Calculated data: mean nearest-neighbour distance and surface energy of 12 films that contain tin. Method: rigid-ion Morse. Program: LAMMPS 22 Jul 2025.

| crystal | crystal structure | film | mean nearest-neighbour distance (Å) | surface energy (J/m²) |
|---|---|---|---|---|
| Ba2SnO4(001) | I4/mmm | 19.8 Å | 2.2598 | 0.619 |
| ZnSnO3(0001) | R-3 | 9.4 Å | 1.9894 | 0.877 |
| MgSnO3(0001) | R-3 | 4.6 Å | 1.9733 | 0.921 |
| CaSnO3(0001) | R-3 | 20.3 Å | 2.0837 | 1.003 |
| Sr2SnO4(110) | Cmce | 10.4 Å | 2.1447 | 1.431 |
| Ca2SnO4(010) | Pbam | 14.5 Å | 2.1181 | 1.502 |
| SrSnO3(001) | Pnma | 8.7 Å | 2.0976 | 1.704 |
| GeSnO4(010) | Cmmm | 9.8 Å | 1.9089 | 1.946 |
| SnSiO4(010) | Cmmm | 15.9 Å | 1.8294 | 1.968 |
| ZnSn2O5(001) | Cmcm | 15.6 Å | 1.9652 | 1.998 |
| TiSnO4(100) | Pmn2_1 | 9.2 Å | 1.8996 | 2.224 |
| SnO2(001) | P4_2/mnm | 4.8 Å | 1.9402 | 2.681 |

There is a tendency here. Crystals with a higher surface energy usually have a smaller mean nearest-neighbour distance. Sr2SnO4(110) goes against this: its surface energy is higher than that of ZnSnO3(0001) (1.431 J/m² against 0.877 J/m²), yet its mean nearest-neighbour distance is larger (2.1447 Å against 1.9894 Å). SnO2(001) has the highest surface energy in the table, 2.681 J/m². Ba2SnO4(001) has the lowest surface energy, 0.619 J/m².